### Table of maximum atomic spin moment and density of states near the Fermi level for crystals that contain nitrogen

This table holds calculated maximum atomic spin moment and density of states near the Fermi level for 7 crystals that contain nitrogen. The method is revTPSS, the program VASP.

| crystal | max. spin moment of an atom (μB) | DOS within 0.2 eV of the Fermi level (states/eV per atom) |
|---|---|---|
| ZrRu2N3 (I4/mmm) | 0.6 | 0.5 |
| TaVN2 (P4/mmm) | 1.3 | 0.5 |
| TiCrCN (R3m) | 2.2 | 0.5 |
| Fe3NiN (Pm-3m) | 2.4 | 0.8 |
| CrN (rock salt) | 2.6 | 0.9 |
| Fe3RhN (Pm-3m) | 2.6 | 0.8 |
| Fe3PdN (Pm-3m) | 2.6 | 0.7 |

A larger maximum atomic spin moment tends to go with a higher density of states near the Fermi level. Against this tendency, Fe3PdN has a larger maximum atomic spin moment than Fe3NiN (2.6 μB against 2.4 μB) and yet a lower density of states near the Fermi level (0.7 states/eV per atom against 0.8 states/eV per atom). The mean maximum atomic spin moment is 2.5 μB among the 3 crystals that contain iron and 1.7 μB among the rest.